The table below lists the distance to the site's neighbours, change in volume per atom and maximum atomic spin moment of 13 point defects in crystals that contain iron, calculated with PBE in GPAW 26.7.0.

```
crystal   crystal structure                      defect  mean distance to neighbours (Å)  change in volume (%)  max. spin moment of an atom (μB)
Al2FeF9               P-3m1                    16.7% Sn                            1.969                   4.8                               4.0
MgFeB4               P6/mmm  In-doped, cell of 24 atoms                            2.570                   3.5                               2.3
TiFe2              P6_3/mmc                    12.5% Mo                            2.483                   3.5                               1.7
LuFe2           cubic Laves                      25% Cu                            2.583                   2.4                               1.9
AlFe              CsCl type  Sn-doped, cell of 32 atoms                            2.563                   1.7                               0.9
FeTeSe               Pmn2_1                      25% Mn                            2.502                   1.3                               1.4
Fe3Re              P6_3/mmc                      25% Ti                            2.569                   1.0                               0.6
FeSi                  P2_13  As-doped, cell of 32 atoms                            2.603                   0.9                               0.1
SrFeNO2              P4/mmm                       25% C                            1.801                   0.9                               2.2
Fe2Ni             CdI2 type  Zn-doped, cell of 27 atoms                            2.500                   0.5                               2.6
AlFeCo2              P4/mmm                      25% Ge                            2.488                   0.4                               2.9
ScFeO3                  R32  Pt-doped, cell of 40 atoms                            2.051                  −0.2                               4.0
TiFe6Ge6             P6/mmm                    5.56% Si                            2.576                  −1.4                               1.7
```

Of all entries, TiFe6Ge6 with 5.56% Si has the smallest change in volume per atom at −1.4 %, and Al2FeF9 with 16.7% Sn the largest at 4.8 %. No clear connection between the maximum atomic spin moment and the change in volume per atom can be seen among these crystals.